Crystals of space group P4/mmm compared by formation energy, c-axis product of resistivity and mean free path and c-axis phonon-limited resistivity at 300 K

This table covers 10 crystals of space group P4/mmm. For each, it gives the formation energy, c-axis product of resistivity and mean free path and c-axis phonon-limited resistivity at 300 K, calculated with r2SCAN in the unnamed code.

| crystal | formation energy (eV/atom) | c-axis product of resistivity and mean free path (×10⁻¹⁶ Ω m²) | c-axis phonon-limited resistivity at 300 K (μΩ cm) |
|---|---|---|---|
| ZrTiN2 | -1.8685 | 6.4 | 22 |
| Al3PtRu2 | -0.9013 | 22.8 | 9 |
| Al3Co2Ru | -0.5951 | 20.4 | 6 |
| TiAl2Ni | -0.5851 | 13.9 | 13 |
| Ti3Ru2W | -0.5415 | 14.4 | 15 |
| Al3Co2Ag | -0.3593 | 11.3 | 11 |
| Ti3Zn2W | -0.1764 | 36.9 | 87 |
| TaMo2 | -0.1614 | 8.9 | 5 |
| NbMo5 | -0.0612 | 7.5 | 6 |
| WMo3 | -0.0058 | 7.7 | 7 |

The c-axis product of resistivity and mean free path is largest for Ti3Zn2W, at 36.9 ×10⁻¹⁶ Ω m², and smallest for ZrTiN2, at 6.4 ×10⁻¹⁶ Ω m². No clear trend connects the c-axis product of resistivity and mean free path with the c-axis phonon-limited resistivity at 300 K in this set. The mean c-axis product of resistivity and mean free path is 8.0 ×10⁻¹⁶ Ω m² among the 3 crystals that contain molybdenum and 18.0 ×10⁻¹⁶ Ω m² among the remaining ones.